## Crystals that contain chromium and their density and mean nearest-neighbour distance

This table holds calculated values for 17 crystals that contain chromium. It gives their density and mean nearest-neighbour distance. PET-OMat-S in UPET was used.

```
crystal     structure  density (g/cm³)  mean nearest-neighbour distance (Å)
CrSb2            Pnn2            6.893                                 2.72
V3Cr3Ga2         Pmm2            7.220                                 2.40
VCrSi2           P2_1            5.192                                 2.36
Cr4MoAs4C        P3m1            7.725                                 2.35
ScCr5Sn2C2     I4/mmm            6.870                                 2.19
CrAlMoC        P6_3mc            6.289                                 2.19
Nb2CrN3         P-6m2            7.547                                 2.18
Ta3CrMo2N6       P3m1           11.741                                 2.17
NbCrCN         P4/mmm            6.791                                 2.15
TaNbCrN3         P3m1           10.034                                 2.13
CrW3Mo2N6          R3           12.369                                 2.13
CrW2MoN4           Cm           12.228                                 2.11
NbCr2WN2         P4mm           10.246                                 2.07
CrAuO2           R-3m            9.249                                 2.05
CrFeO3            R32            4.956                                 2.00
CrGa2B2          Imm2            6.054                                 1.96
CrMoO6           Pmm2            3.335                                 1.73
```

The mean nearest-neighbour distance ranges from 1.73 Å for CrMoO6 to 2.72 Å for CrSb2. There is no clear link between the density and the mean nearest-neighbour distance here.